The table lists volume per atom and net spin moment per atom for 10 crystals of space group P4/mmm that contain iridium, calculated with PBEsol in VASP 6.6.1. Mean atomic masses come from the formulas, not from the calculations. These calculations do not show whether all of these crystals can be made. Some exist only on paper.

| crystal | volume per atom (Å³) | mean atomic mass (u) | net moment per atom (μB) |
|---|---|---|---|
| Co2NiCu4Ir | 11.38 | 77.9 | 0.523 |
| Ca2IrSnO6 | 12.45 | 48.7 | 0.045 |
| Al4CoNiIr2 | 12.62 | 76.2 | 0.042 |
| Ga2CoIr | 12.81 | 97.6 | 0.079 |
| Sr2IrSnO6 | 12.87 | 58.2 | 0.053 |
| Co2AgIr | 12.99 | 104.5 | 1.128 |
| Al6CoPtIr4 | 13.23 | 98.7 | 0.023 |
| MnFeIr6 | 13.32 | 158.0 | 0.505 |
| Co2NiPt4Ir | 13.51 | 143.6 | 0.527 |
| AgIr | 15.32 | 150.0 | 0.177 |

Where the volume per atom is larger, the mean atomic mass is usually higher too. Sr2IrSnO6 does not fit this trend. Its volume per atom is larger than that of Co2NiCu4Ir (12.87 Å³ against 11.38 Å³), yet its mean atomic mass is lower (58.2 u against 77.9 u). AgIr has the largest volume per atom in the table, 15.32 Å³, and Co2NiCu4Ir the smallest, 11.38 Å³.